## Electron affinity and band gap of films with (11-20) faces, calculated values

The following table holds 10 films with (11-20) faces together with their electron affinity and band gap, all calculated by me with WC in SIESTA. The geometries come from a prior relaxation with PBEsol.

```
crystal          crystal structure                    film  electron affinity (eV)  band gap (eV)
Li3AgPCl(11-20)                R3m                  10.6 Å                   2.775          1.476
KBiS2(11-20)                     –  10 Å, K at the surface                   3.050          1.174
Si2Ge3Sn(11-20)               P3m1         8.1 Å, H-capped                   3.268          1.232
CaCd2As2(11-20)              P-3m1                   8.7 Å                   3.610          0.569
CdHgTeS(11-20)                P3m1                   6.5 Å                   3.650          1.715
LiNbO3(11-20)                  R3c                  10.3 Å                   3.837          3.035
LiTaO3(11-20)                  R3c                   7.7 Å                   3.877          2.995
GaAs(11-20)               wurtzite                   6.0 Å                   4.427          0.874
AlInO3(11-20)                  R3m                   4.9 Å                   4.948          1.177
ZrHgS3(11-20)                 R-3c                  13.2 Å                   5.165          0.941
```

The electron affinity and the band gap do not appear to be related in any clear way here. For CaCd2As2(11-20) the electron affinity is 3.610 eV, for CdHgTeS(11-20) it is 3.650 eV, nearly the same value. The band gap, in contrast, is 0.569 eV for CaCd2As2(11-20) and 1.715 eV for CdHgTeS(11-20). I find the largest band gap for LiNbO3(11-20) (3.035 eV) and the smallest for CaCd2As2(11-20) (0.569 eV). Of the crystals in the table, 3 contain lithium. Their mean band gap is 2.502 eV, against 1.097 eV for the remaining ones.